The table lists 13 crystals of two elements together with their volume per atom and density, as calculated with PBE in the unnamed code. Unlike the other columns, the mean atomic mass comes straight from the formula rather than from the calculations.

```
crystal	mean atomic mass (u)	volume per atom (Å³)	density (g/cm³)
Mo2Sn3 (Pm-3m)	109.6	28.88	6.3
TlB2 (fluorite)	75.3	15.72	8.0
Zr7B (P-3m1)	81.2	21.68	6.2
LiH2 (R-3m)	3.0	6.62	0.7
TlH (rock salt)	102.7	19.06	8.9
HgH (NiAs type)	100.8	14.69	11.4
Li2H (P-3m1)	5.0	11.59	0.7
SbBr (P6/mmm)	100.8	30.15	5.6
Be5Ir (P-62m)	39.5	9.03	7.3
TeO (C2/c)	71.8	17.93	6.6
Si2Sn (Imma)	58.3	24.82	3.9
AlN (P6_3mc)	20.5	10.66	3.2
GeN (CsCl type)	43.3	11.16	6.4
```

At the top end of the volume per atom column is SbBr (30.15 Å³), and at the bottom end is LiH2 (6.62 Å³). As a rough rule here, the higher the mean atomic mass, the larger the volume per atom. The trend does not hold for HgH compared with Si2Sn. With 100.8 u against 58.3 u, HgH has the higher mean atomic mass, but its volume per atom of 14.69 Å³ is smaller than that of Si2Sn, which is 24.82 Å³. The mean atomic mass barely separates TlH from SbBr, at 102.7 u and 100.8 u, while the volume per atom does, at 19.06 Å³ and 30.15 Å³.